**Table of crystals that contain gallium with their volume per atom and density**

Here are 8 crystals that contain gallium with their volume per atom and density. The values come from PET-MAD-S 1.6 calculations run in UPET. The mean atomic mass isn't a calculated result. It follows directly from the formula.

| crystal | structure | mean atomic mass (u) | volume per atom (Å³) | density (g/cm³) |
|---|---|---|---|---|
| Sc2AlGaN4 | P3m1 | 30 | 12.59 | 4.0 |
| Al2Ga | CdI2 type | 41 | 16.25 | 4.2 |
| CaGa2 | P6_3/mmc | 60 | 21.20 | 4.7 |
| AlGa2As3 | P-4m2 | 65 | 22.86 | 4.7 |
| Zr3Ga2 | P4/mbm | 83 | 19.99 | 6.9 |
| Ga5InSb4As2 | P3m1 | 92 | 27.81 | 5.5 |
| Ga3InSb4 | R3m | 101 | 30.42 | 5.5 |
| BaZnGaPt | R3m | 117 | 24.48 | 7.9 |

Broadly, the crystals with a larger volume per atom are the ones with a higher mean atomic mass, though there are exceptions. A case that breaks the pattern is CaGa2. Its volume per atom is larger than that of Zr3Ga2 (21.20 Å³ vs. 19.99 Å³), and still its mean atomic mass is lower, 60 u against 83 u for Zr3Ga2.

The volume per atom ranges from 12.59 Å³ for Sc2AlGaN4 up to 30.42 Å³ for Ga3InSb4. For the 3 crystals that contain aluminium, the mean volume per atom is 17.23 Å³. For all the others it is 24.78 Å³.